Crystals of space group P-6m2: elastic constant C13 and shear modulus

We calculated the elastic constant C13 and shear modulus of 14 crystals of space group P-6m2. The method was LDA, and the program was VASP.

| crystal | C13 (GPa) | shear modulus (GPa) |
|---|---|---|
| Y4AsPS3 | 36.28 | 33.79 |
| NaTaSeS | 43.87 | 53.08 |
| SiGe | 31.76 | 56.94 |
| Al6NiRu | 53.42 | 44.94 |
| NaVSeS | 39.13 | 51.76 |
| Au2PdPt | 163.04 | 55.08 |
| Y4As2S3 | 36.95 | 33.09 |
| Rb3ICl2 | 13.75 | 7.54 |
| SiSn | 29.64 | 35.92 |
| Cr3Ge2 | 127.27 | 69.86 |
| TaNbC2 | 151.22 | 128.95 |
| MoTeSe | 14.74 | 39.04 |
| CsBa2PCl2 | 18.42 | 13.41 |
| Ba2AgAuBi2 | 25.12 | 26.22 |

Crystals with a higher elastic constant C13 tend to have a higher shear modulus. The trend is not strict. An example against the trend is Al6NiRu. Its elastic constant C13 of 53.42 GPa exceeds the 31.76 GPa of SiGe. Its shear modulus of 44.94 GPa is nonetheless lower than that of SiGe, which is 56.94 GPa. Of all crystals listed, TaNbC2 has the highest shear modulus (128.95 GPa). Rb3ICl2 has the lowest shear modulus (7.54 GPa).